# Notes on outward shift of the neighbours, density of states near the Fermi level and maximum shift of a host atom in point defects in crystals that contain lead

For each of 12 point defects in crystals that contain lead, the outward shift of the neighbours, density of states near the Fermi level and maximum shift of a host atom were calculated with PBE, using VASP, and are entered in the table.

\begin{tabular}{lrrrrr}
\hline
crystal & crystal structure & defect & mean outward shift of neighbours (Å) & DOS within 0.4 eV of the Fermi level (states/eV per atom) & max. shift of a host atom (Å) \\
\hline
GePb & zinc blende & Pb vacancy, cell of 31 atoms & -0.93 & 0.33 & 3.14 \\
Ba5Al5Pb & P-6m2 & Ba vacancy (14-fold site), cell of 32 atoms & -0.12 & 0.53 & 0.63 \\
Si4GePb & P3m1 & Si vacancy (site 1 of 4), cell of 23 atoms & -0.28 & 0.28 & 0.38 \\
TiTaPb2O6 & P4/mmm & Pb vacancy, cell of 29 atoms & 0.03 & 0.15 & 0.25 \\
Rh6GePb & P-6m2 & Rh vacancy (site 2 of 2), cell of 23 atoms & -0.02 & 1.03 & 0.21 \\
Ta6GaPb & Pm-3 & Pb vacancy, cell of 31 atoms & -0.12 & 1.16 & 0.13 \\
CaSn2Pb & P2/m & Sn vacancy (site 3 of 4), cell of 23 atoms & -0.03 & 0.51 & 0.12 \\
Pd2PbAs2 & P4/nmm & Pb vacancy, cell of 29 atoms & -0.02 & 0.48 & 0.10 \\
Li2InPb & P4/mmm & Pb vacancy, cell of 31 atoms & -0.07 & 0.34 & 0.09 \\
Li4Cd2SnPb & R-3m & Sn vacancy, cell of 31 atoms & -0.06 & 0.32 & 0.09 \\
Au2PbP2 & Cmcm & Pb vacancy, cell of 29 atoms & -0.01 & 0.34 & 0.05 \\
Nb6SnPb & Pm-3 & Nb-on-Sn antisite, cell of 32 atoms & -0.02 & 0.99 & 0.02 \\
\hline
\end{tabular}

No clear trend links the maximum shift of a host atom to the density of states near the Fermi level here. Range of density of states near the Fermi level: from 0.15 states/eV per atom for the Pb vacancy in TiTaPb2O6 up to 1.16 states/eV per atom for the Pb vacancy in Ta6GaPb.